Point defects in crystals that contain chlorine: maximum shift of a host atom, outward shift of the neighbours, maximum gap near the Fermi level and defect formation energy

We look at 6 point defects in crystals that contain chlorine. The table gives their maximum shift of a host atom, outward shift of the neighbours, maximum gap near the Fermi level and defect formation energy. The values were calculated in VASP with r2SCAN+D3(BJ).

```
crystal   crystal structure                                             defect  max. shift of a host atom (Å)  mean outward shift of neighbours (Å)  max. gap near the Fermi level (eV)  defect formation energy (eV)
BeCl2                  Ibam                       Be vacancy, cell of 29 atoms                           0.22                                  −0.1                                 6.0                           6.5
BiClO                P4/nmm                       Cl vacancy, cell of 23 atoms                           0.07                                   0.0                                 2.6                           3.8
ScAlCl6                  R3                Al-on-Sc antisite, cell of 32 atoms                           0.17                                  −0.2                                 4.2                           2.6
Zn3CdCl8               R-3m                Cd-on-Zn antisite, cell of 24 atoms                           0.14                                   0.1                                 4.6                           0.0
Cd2I3Cl                R-3m                 Cl-on-I antisite, cell of 24 atoms                           0.13                                   0.0                                 2.5                          −0.6
Mg3ICl5                P31m  Mg-on-Cl antisite (site 1 of 2), cell of 27 atoms                           0.56                                  −0.4                                 1.9                           6.0
```

Of all the crystals, the Cd-on-Zn antisite in Zn3CdCl8 has the largest outward shift of the neighbours. It is 0.1 Å. At the other end stands the Mg-on-Cl antisite in Mg3ICl5, with −0.4 Å. The maximum shift of a host atom and the outward shift of the neighbours mostly move in opposite ways. A crystal with a larger maximum shift of a host atom usually has a smaller outward shift of the neighbours. The Cd-on-Zn antisite in Zn3CdCl8 has a larger maximum shift of a host atom than the Cl vacancy in BiClO (0.14 Å against 0.07 Å). Yet its outward shift of the neighbours is larger: 0.1 Å against 0.0 Å.

All defects here are neutral, and the energies refer to exchange of atoms with the pure elements.